Point defects in crystals that contain nitrogen compared by maximum atomic spin moment and maximum gap near the Fermi level

Using VASP 6.6.1 at the PBEsol level, we computed the maximum atomic spin moment and maximum gap near the Fermi level of 10 point defects in crystals that contain nitrogen. The table collects these results. Each crystal structure was first relaxed with PBE, and the calculations started from these geometries.

<table>
<tr><th>crystal</th><th>crystal structure</th><th>defect</th><th>max. spin moment of an atom (μB)</th><th>max. gap near the Fermi level (eV)</th></tr>
<tr><td>ScAlGa2N4</td><td>P3m1</td><td>Zr-doped, cell of 32 atoms</td><td>0.152</td><td>2.16</td></tr>
<tr><td>Si2GeN4</td><td>I-42d</td><td>N vacancy, cell of 27 atoms</td><td>0.201</td><td>1.03</td></tr>
<tr><td>GaAlN2</td><td>Cm</td><td>Ga interstitial, cell of 49 atoms</td><td>0.210</td><td>1.21</td></tr>
<tr><td>Si2N2O</td><td>Cmc2_1</td><td>S-doped, cell of 30 atoms</td><td>0.239</td><td>2.74</td></tr>
<tr><td>Mg2SiSnN4</td><td>I-4</td><td>Mg vacancy (site 2 of 2), cell of 39 atoms</td><td>0.241</td><td>1.47</td></tr>
<tr><td>Zr3Hf3N4O6</td><td>Cm</td><td>C-doped, cell of 32 atoms</td><td>0.269</td><td>2.00</td></tr>
<tr><td>AlN</td><td>wurtzite</td><td>C-doped, cell of 36 atoms</td><td>0.274</td><td>3.17</td></tr>
<tr><td>BN</td><td>–</td><td>Ge-doped, sheet, cell of 32 atoms</td><td>0.298</td><td>2.94</td></tr>
<tr><td>Si5GeN8</td><td>I-4</td><td>C-doped, cell of 28 atoms</td><td>0.348</td><td>2.06</td></tr>
<tr><td>InAlN2</td><td>Pmc2_1</td><td>In vacancy, cell of 31 atoms</td><td>0.431</td><td>0.72</td></tr>
</table>

Sorting the crystals by maximum atomic spin moment does not bring any order into the maximum gap near the Fermi level. Although S-doped Si2N2O and the Mg vacancy in Mg2SiSnN4 agree closely in maximum atomic spin moment (0.239 μB and 0.241 μB), the maximum gap near the Fermi level of S-doped Si2N2O is 2.74 eV and that of the Mg vacancy in Mg2SiSnN4 is 1.47 eV. Of the crystals in the table, the In vacancy in InAlN2 has the largest maximum atomic spin moment, 0.431 μB, and Zr-doped ScAlGa2N4 has the smallest, 0.152 μB.